Computed maximum zone-centre phonon frequency without LO shift, formation energy and mean nearest-neighbour distance in crystals of space group I-4m2

Here are the maximum zone-centre phonon frequency without LO shift, formation energy and mean nearest-neighbour distance I got for 9 crystals of space group I-4m2. All values were calculated in SevenNet with SevenNet-l3i5.

```
crystal      max. phonon at Γ, no LO shift (cm⁻¹)  formation energy (eV/atom)  mean nearest-neighbour distance (Å)
GeSb2Te2Se2                                   149                     -0.1020                                2.875
InGeSbS4                                      259                     -0.2525                                2.631
AlGa4SbAs4                                    340                     -0.3251                                2.513
CaCoAgAs2                                     218                     -0.3337                                2.674
Al5In2P7                                      417                     -0.5204                                2.417
GdPdRuSi2                                     384                     -0.8848                                2.574
TaAlSi2O8                                    1030                     -2.7034                                1.696
ErNbO4                                        661                     -3.0264                                2.036
ErTaO4                                        682                     -3.2273                                2.024
```

Of all the crystals in the table, TaAlSi2O8 came out with the highest maximum zone-centre phonon frequency without LO shift, 1030 cm⁻¹, while GeSb2Te2Se2 came out with the lowest maximum zone-centre phonon frequency without LO shift, 149 cm⁻¹. There was a general tendency for a higher maximum zone-centre phonon frequency without LO shift to go with a smaller mean nearest-neighbour distance.

GdPdRuSi2 and AlGa4SbAs4 did not fit this. The maximum zone-centre phonon frequency without LO shift of GdPdRuSi2 was higher (384 cm⁻¹ against 340 cm⁻¹), but its mean nearest-neighbour distance was larger, 2.574 Å against 2.513 Å. The 3 crystals that contain oxygen had a mean maximum zone-centre phonon frequency without LO shift of 791 cm⁻¹, against 294 cm⁻¹ for the rest.